We ran r2SCAN+rVV10 calculations in VASP 6.6.1 for 10 point defects in crystals that contain chlorine. The table shows the resulting maximum atomic spin moment and gap between filled and empty levels. The geometries come from an earlier relaxation with r2SCAN.

| crystal | crystal structure | defect | max. spin moment of an atom (μB) | gap between filled and empty levels (eV) |
|---|---|---|---|---|
| Rb2SnCl6 | Fm-3m | Bi-doped, cell of 36 atoms | 0.1 | 0.306 |
| Na3ClO | Pm-3m | Se-doped, cell of 40 atoms | 0.1 | 0.000 |
| Cs3P2Cl9 | P-3m1 | P vacancy, cell of 27 atoms | 0.2 | 0.000 |
| ZrBN2Cl | I-4m2 | C-doped, cell of 25 atoms | 0.3 | 1.335 |
| YBi2ClO4 | P4/mmm | S-doped, cell of 32 atoms | 0.4 | 0.000 |
| Mg4AsBr3Cl2 | P-62m | Mg vacancy (next to 2 As and 3 Br), cell of 29 atoms | 0.4 | 1.462 |
| Ca2Br3Cl | Pm | Bi-doped, cell of 24 atoms | 0.4 | 1.395 |
| CaH2CClO3 | C2/m | Te-doped, cell of 32 atoms | 0.5 | 0.660 |
| YClO | P4/nmm | Y vacancy, cell of 23 atoms | 0.5 | 0.213 |
| Li3ClO | Pm-3m | N-doped, cell of 40 atoms | 0.6 | 0.000 |

Among the entries, 5 contain oxygen. Their gap between filled and empty levels averages 0.175 eV, while the other crystals average 0.900 eV. We see no clear pattern between gap between filled and empty levels and maximum atomic spin moment in this set.